Crystals that contain magnesium, calculated densities of states near the Fermi level

We calculated the densities of states near the Fermi level of 13 crystals that contain magnesium with PBE, using FLEUR. The results are collected in the table. The structures used here had been relaxed beforehand with PBEsol. Unlike the other columns, the mean atomic mass followed directly from the formula.

| crystal | structure | DOS within 0.2 eV of the Fermi level (states/eV per atom) | mean atomic mass (u) |
|---|---|---|---|
| MgAlHC | P4/mmm | 0.10 | 16.08 |
| MgInHC | P4/mmm | 0.12 | 38.04 |
| MgGaHC | P4/mmm | 0.12 | 26.76 |
| MgScHC | P4/mmm | 0.14 | 20.57 |
| Mg2AgAu | Heusler | 0.27 | 88.36 |
| MgCd3 | P6_3/mmc | 0.28 | 90.38 |
| MgAu3 | Cu3Au type | 0.32 | 153.80 |
| Mg3Pd | Cu3Au type | 0.32 | 44.83 |
| MgPt | P2_13 | 0.38 | 109.69 |
| Mg2HgPt | P6_3/mmc | 0.45 | 111.07 |
| LiMgPt4 | P-6 | 0.46 | 135.26 |
| KMg2Ga | F-43m | 0.55 | 39.36 |
| MgAuPd6 | P4/mmm | 1.02 | 107.47 |

The highest density of states near the Fermi level in the table was found for MgAuPd6, at 1.02 states/eV per atom. The lowest density of states near the Fermi level was that of MgAlHC, at 0.10 states/eV per atom. There was a general trend in the table for the mean atomic mass to be higher when the density of states near the Fermi level was higher.

KMg2Ga and MgAu3 went against the tendency. The density of states near the Fermi level was higher for KMg2Ga (0.55 states/eV per atom) than for MgAu3 (0.32 states/eV per atom), while the mean atomic mass of KMg2Ga (39.36 u) was lower than that of MgAu3 (153.80 u). Averaged over the 4 crystals that contain carbon, the density of states near the Fermi level was 0.12 states/eV per atom. For the remaining crystals the mean was 0.45 states/eV per atom.